The gap between filled and empty levels, maximum atomic spin moment and distance to the site's neighbours of bismuth-doped crystals, calculated

For 6 bismuth-doped crystals, the table shows gap between filled and empty levels, maximum atomic spin moment and distance to the site's neighbours. These are results of PBEsol calculations run in GPAW.

| crystal | crystal structure | defect | gap between filled and empty levels (eV) | max. spin moment of an atom (μB) | mean distance to neighbours (Å) |
|---|---|---|---|---|---|
| Mg2TiSiO6 | R3 | Bi-doped, cell of 40 atoms | 0.127 | 0.17 | 2.1802 |
| Al2TeSe | – | Bi-doped, sheet, cell of 36 atoms | 0.175 | 0.16 | 2.7006 |
| SiO2 | P4_12_12 | Bi-doped, cell of 24 atoms | 0.438 | 0.18 | 2.0981 |
| CaCl2 | Pnnm | Bi-doped, cell of 24 atoms | 0.767 | 0.32 | 2.9090 |
| MnGeO3 | R-3 | Bi-doped, cell of 40 atoms | 0.000 | 4.26 | 2.2900 |
| CdS | wurtzite | Bi-doped, cell of 36 atoms | 0.000 | 0.19 | 2.7887 |

Knowing the gap between filled and empty levels of a crystal in this table says little about its maximum atomic spin moment.